The table lists the mean nearest-neighbour distance, maximum zone-centre phonon frequency without LO shift and density of 11 crystals that contain copper, calculated with EAM in LAMMPS. The column of mean atomic mass is determined by the formula, not by the calculations.

| crystal | mean nearest-neighbour distance (Å) | max. phonon at Γ, no LO shift (cm⁻¹) | density (g/cm³) | mean atomic mass (u) |
|---|---|---|---|---|
| CoCuPt2 (I-4m2) | 2.62 | 234 | 16.57 | 128.16 |
| Al4CuPt3 (R3) | 2.56 | 313 | 10.55 | 94.59 |
| CoCu2Ag (R-3m) | 2.56 | 267 | 9.13 | 73.47 |
| Co6CuPd (Pmm2) | 2.50 | 305 | 9.27 | 65.45 |
| NiCu (CsCl type) | 2.51 | 236 | 8.38 | 61.12 |
| NiCu (R-3m) | 2.51 | 287 | 8.90 | 61.12 |
| Co3Ni4Cu (P4mm) | 2.49 | 315 | 8.88 | 59.39 |
| Al2CoCu2 (R3m) | 2.59 | 298 | 5.86 | 48.00 |
| Al2Co2Cu (R-3m) | 2.58 | 304 | 5.90 | 47.08 |
| Al5Cu6 (C2/c) | 2.45 | 372 | 5.43 | 46.93 |
| Ti2AlCu (P4/mmm) | 2.77 | 285 | 4.82 | 46.57 |

The mean atomic mass mostly increases together with the density. Co6CuPd departs from this trend. Its density is higher than that of CoCu2Ag (9.27 g/cm³ against 9.13 g/cm³), yet its mean atomic mass is lower (65.45 u against 73.47 u).